The following table gathers 13 crystals of space group P-4m2, together with their elastic constant C12, elastic constant C33 and mean nearest-neighbour distance as calculated at the PBEsol level in VASP 6.6.1.

| crystal | C12 (GPa) | C33 (GPa) | mean nearest-neighbour distance (Å) |
|---|---|---|---|
| LiInSe2 | 17 | 41 | 2.533 |
| SiC3 | 25 | 681 | 1.686 |
| MgZnSe2 | 29 | 74 | 2.483 |
| Al3CuAs2Se2 | 34 | 100 | 2.424 |
| CuInS2 | 42 | 97 | 2.336 |
| SiGe2C | 51 | 206 | 2.141 |
| NbSi3C4 | 52 | 343 | 1.920 |
| Al2TeC | 60 | 144 | 2.180 |
| TiSnC2 | 70 | 199 | 2.079 |
| Pt2IN | 81 | 219 | 2.210 |
| Pt2NCl | 91 | 261 | 2.121 |
| TaSiC2 | 95 | 340 | 1.963 |
| HfNbO4 | 233 | 328 | 2.048 |

As for the mean nearest-neighbour distance, the two ends of the range are marked by LiInSe2 with 2.533 Å and by SiC3 with 1.686 Å. As a rule, though not without exceptions, the crystals whose elastic constant C33 is higher are those whose mean nearest-neighbour distance is smaller. You can see an exception in Pt2IN and TiSnC2: Pt2IN has the higher elastic constant C33 of the two, 219 GPa compared with 199 GPa, and still its mean nearest-neighbour distance (2.210 Å) is larger than that of TiSnC2 (2.079 Å).